## Computed minimum direct gap and effective electron mass for crystals that contain sulfur

For this sheet I ran PBEsol calculations in SIESTA 5.4.2 on 11 crystals that contain sulfur. The table gives the resulting minimum direct gap and effective electron mass. I did not relax the structures again, as this had been done beforehand with PBE. The column of mean atomic mass needs no calculation, since the formula determines it. Whether all of these crystals can be made is not something these calculations show, and some exist only on paper.

```
crystal            minimum direct gap (eV)  mean atomic mass (u)  electron mass (mₑ)
Ge3PbSe3S (R3m)                      0.475                 86.76                0.44
TlReS4 (I4_1/amd)                    1.068                 86.47                0.71
HfPt2SnS8 (C2/m)                     0.851                 78.65                0.36
RbLuSO (R3m)                         1.893                 77.12                0.34
ZrPt2SnS8 (C2/m)                     0.792                 71.38                0.37
Ba2YCu5S6 (C2/m)                     1.082                 62.40                0.52
NaReS4 (I4_1/amd)                    0.371                 56.24                0.65
CaY2S4 (spinel)                      2.367                 49.45                0.51
CuBS2 (I-42d)                        1.738                 34.62                0.42
CaAl2S4 (spinel)                     2.559                 31.75                0.49
LiBS2 (I-42d)                        2.388                 20.47                0.42
```

In most cases, the crystal with the higher mean atomic mass has the smaller minimum direct gap. I note an exception in TlReS4 and NaReS4: TlReS4 has the higher mean atomic mass (86.47 u, against 56.24 u for NaReS4), while its minimum direct gap of 1.068 eV is larger than the 0.371 eV of NaReS4. I find the largest minimum direct gap for CaAl2S4 (2.559 eV) and the smallest for NaReS4 (0.371 eV).